Using SIESTA at the RPBE level, I obtained the band gaps for 8 crystals that contain boron, as tabulated below. The geometries come from an earlier relaxation with r2SCAN, not from the method used for the properties. The mean atomic mass in the table is not a result of the calculations but follows directly from each formula.

```
crystal    structure  mean atomic mass (u)  band gap (eV)
AlB2N3         I-4m2                  15.1           3.33
Al2B4PN5        C222                  16.5           2.17
B6O             R-3m                  11.6           1.98
AlB2P3         I-4m2                  23.6           0.73
Al2B4P5N        C222                  22.2           0.46
Ir2B3           C2/m                  83.4           0.00
TiB             Pnma                  29.3           0.00
Al2B4P3N3         C2                  19.3           0.00
```

I observe a tendency for the mean atomic mass to decrease as the band gap increases, with some exceptions. An exception: AlB2P3 has a larger band gap than Al2B4P3N3 (0.73 eV against 0.00 eV), yet its mean atomic mass of 23.6 u is higher than the 19.3 u of Al2B4P3N3.

The calculations say nothing about whether each of these crystals can be produced, and some have so far only been described on paper.